Below are 6 crystals of space group Pmm2 with their net spin moment per atom and density of states near the Fermi level. The values come from calculations with LDA, run in GPAW 26.7.0. The structures were not relaxed with the method used here. They were relaxed with rev-vdW-DF2 first. The mean atomic mass is not a calculated result. It follows from the formula.

```
crystal    mean atomic mass (u)  net moment per atom (μB)  DOS within 0.2 eV of the Fermi level (states/eV per atom)
TiAlSb2O6                  41.4                     0.062                                                        0.2
Cr2PIBr2                   70.3                     1.000                                                        0.3
Cr2SeI2O                   75.5                     1.001                                                        0.5
MnFeTeSe                   79.3                     0.877                                                        0.7
FeCuTeSe                   81.5                     0.713                                                        0.8
Co2SeI2O                   77.8                     0.295                                                        1.0
```

At 1.001 μB, the net spin moment per atom of Cr2SeI2O is the largest here. The net spin moment per atom of TiAlSb2O6, 0.062 μB, is the smallest. The net spin moment per atom does not follow the density of states near the Fermi level in any clear way. Averaged over the 3 crystals that contain oxygen, the net spin moment per atom is 0.453 μB. For the others it is 0.863 μB.